Crystals that contain oxygen: calculated density and band gap

The table below lists the density and band gap of 6 crystals that contain oxygen, calculated with HSE06+D3(BJ) in VASP 6.6.1.

```json
[
  {"crystal": "CrO2 (R3m)", "density (g/cm³)": 5.0, "band gap (eV)": 0.7},
  {"crystal": "MoO2 (R3m)", "density (g/cm³)": 6.6, "band gap (eV)": 1.1},
  {"crystal": "WO2 (R3m)", "density (g/cm³)": 10.9, "band gap (eV)": 1.6},
  {"crystal": "TiO2 (R3m)", "density (g/cm³)": 4.1, "band gap (eV)": 1.9},
  {"crystal": "AgCNO (P2_1/m)", "density (g/cm³)": 4.2, "band gap (eV)": 4.5},
  {"crystal": "SiO2 (CdI2 type)", "density (g/cm³)": 3.7, "band gap (eV)": 8.6}
]
```

The band gap tends to be smaller where the density is higher, although the trend is not strict. Not all crystals follow this pattern. The density is higher for WO2 (10.9 g/cm³) than for CrO2 (5.0 g/cm³), whereas the band gap of WO2 (1.6 eV) is larger than that of CrO2 (0.7 eV). Along the series CrO2 5.0 g/cm³, MoO2 6.6 g/cm³, WO2 10.9 g/cm³, in which a single element is replaced by its heavier congener, the density rises monotonically. The highest density in the table is that of WO2, at 10.9 g/cm³, whereas SiO2, at 3.7 g/cm³, has the lowest.